Below are 10 bromine-doped crystals. For each, the table gives distance to the site's neighbours and change in volume per atom, calculated with PET-MAD-S 1.6+D3(BJ) in UPET.

| crystal | crystal structure | defect | mean distance to neighbours (Å) | change in volume (%) |
|---|---|---|---|---|
| HfSe2 | CdI2 type | Br-doped, −3% biaxial strain in the (0001) plane, cell of 27 atoms | 2.7656 | -0.3 |
| ZrSnSe3S | P3m1 | Br-doped, −1% biaxial strain in the (0001) plane, cell of 24 atoms | 2.8129 | 0.1 |
| Mo2TeSe3 | P3m1 | Br-doped, −3% biaxial strain in the (0001) plane, cell of 24 atoms | 2.5783 | 0.3 |
| WMoS4 | P-3m1 | Br-doped, cell of 48 atoms | 2.5934 | 0.5 |
| Zr2Sn2Se5S3 | Cm | Br-doped, cell of 24 atoms | 2.8822 | 0.5 |
| ZrTiSe2S2 | P3m1 | Br-doped, −3% biaxial strain in the (0001) plane, cell of 24 atoms | 2.7323 | 0.7 |
| AgCl | rock salt | Br-doped, cell of 32 atoms | 2.8199 | 0.8 |
| SnS2 | CdI2 type | Br-doped, +1.6% biaxial strain in the (0001) plane, cell of 27 atoms | 2.8629 | 1.1 |
| Ga2SeS | P3m1 | Br-doped, cell of 32 atoms | 2.6145 | 1.1 |
| TiS2 | CdI2 type | Br-doped, cell of 27 atoms | 2.6774 | 2.4 |

The largest change in volume per atom belongs to Br-doped TiS2 (2.4 %). The smallest change in volume per atom belongs to Br-doped HfSe2 (-0.3 %). In this table, change in volume per atom and distance to the site's neighbours show no clear relation. Of the crystals listed, 6 contain selenium. On average their change in volume per atom is 0.4 %, against 1.2 % for the rest.